Calculated change in volume per atom and distance to the site's neighbours of point defects in crystals that contain silicon

We ran PBEsol calculations in VASP 6.6.1 on 7 point defects in crystals that contain silicon and collected their change in volume per atom and distance to the site's neighbours in the table below.

| crystal | crystal structure | defect | change in volume (%) | mean distance to neighbours (Å) |
|---|---|---|---|---|
| SiGe | zinc blende | 12.5% Bi | 5.64 | 2.680 |
| Si | diamond | Sb-doped, cell of 32 atoms | 1.41 | 2.570 |
| NiMoSi | half-Heusler | 25% Ga | 1.00 | 2.469 |
| W2MoSi6 | Fmmm | Ga-doped, cell of 27 atoms | 0.64 | 2.638 |
| Co2Ni2WSi7 | R3m | 4.76% Ga | 0.38 | 2.616 |
| Si2Ge2SnC | P3m1 | N-doped, cell of 24 atoms | 0.36 | 1.820 |
| Si3N4 | P6_3/m | B-doped, cell of 28 atoms | -2.49 | 1.606 |

- If you sort by distance to the site's neighbours, you will see the change in volume per atom climb along with it for most of the crystals, though not for every one.
- An exception to watch for is Ga-doped W2MoSi6. Its distance to the site's neighbours of 2.638 Å is above the 2.570 Å of Sb-doped Si, and still its change in volume per atom (0.64 %) is smaller than that of Sb-doped Si (1.41 %).
- The distance to the site's neighbours barely differs between SiGe with 12.5% Bi (2.680 Å) and Ga-doped W2MoSi6 (2.638 Å). The change in volume per atom does: 5.64 % against 0.64 %.
- The largest distance to the site's neighbours belongs to SiGe with 12.5% Bi, with 2.680 Å, and the smallest distance to the site's neighbours to B-doped Si3N4, with 1.606 Å.